# Table of density, maximum zone-centre phonon frequency without LO shift, lattice parameter a and minimum optical phonon frequency for crystals of space group P3_221

I have now computed density, maximum zone-centre phonon frequency without LO shift, lattice parameter a and minimum optical phonon frequency for 7 crystals of space group P3_221 with PET-OMat-S, running UPET 0.3.1, and the results are collected in the following table.

```
crystal  density (g/cm³)  max. phonon at Γ, no LO shift (cm⁻¹)  a (Å)  min. optical phonon at Γ (cm⁻¹)
TiO2               2.184                                965.39   5.77                             33.0
CO2                3.281                               1153.25   4.08                            195.0
HgSe               7.913                                217.43   4.51                             28.6
HgTe               8.061                                169.52   4.73                             18.9
GeO2               4.024                                885.47   5.09                            115.5
SiO2               2.502                               1134.12   5.01                            120.4
Te                 6.024                                133.66   4.57                             78.6
```

The minimum optical phonon frequency ranges from 18.9 cm⁻¹ for HgTe to 195.0 cm⁻¹ for CO2. As far as I can see, the maximum zone-centre phonon frequency without LO shift tends to follow the minimum optical phonon frequency: where the minimum optical phonon frequency is higher, the maximum zone-centre phonon frequency without LO shift is usually higher too. I note an exception in Te compared with HgSe: its minimum optical phonon frequency is higher (78.6 cm⁻¹ versus 28.6 cm⁻¹), while its maximum zone-centre phonon frequency without LO shift is lower (133.66 cm⁻¹ versus 217.43 cm⁻¹). The mean minimum optical phonon frequency differs between the two groups, at 116.0 cm⁻¹ for the 4 crystals that contain oxygen and 42.0 cm⁻¹ for all others. In the series CO2 195.0 cm⁻¹, SiO2 120.4 cm⁻¹, GeO2 115.5 cm⁻¹, only one element changes, moving down a group, and the minimum optical phonon frequency falls at each step.